Computed degree of spin polarisation near the Fermi level, Poisson's ratio and transverse speed of sound for elemental crystals

For this numerical experiment the degree of spin polarisation near the Fermi level, Poisson's ratio and transverse speed of sound of 6 elemental crystals were calculated with r2SCAN, using VASP, and the results are collected in the following table.

| crystal | structure | degree of spin polarisation (%) | Poisson's ratio | transverse speed of sound (km/s) |
|---|---|---|---|---|
| Fe | bcc | 67.6 | 0.3412 | 2.9 |
| Ni | hcp | 81.2 | 0.3166 | 3.1 |
| Co | hcp | 70.0 | 0.3384 | 2.9 |
| Co | Fd-3m | 70.7 | 0.3050 | 3.2 |
| Fe | fcc | 68.3 | 0.2546 | 4.5 |
| Co | bcc | 71.8 | 0.2834 | 3.4 |

A general tendency emerges from the data, in that a lower Poisson's ratio is usually found in crystals with a higher transverse speed of sound.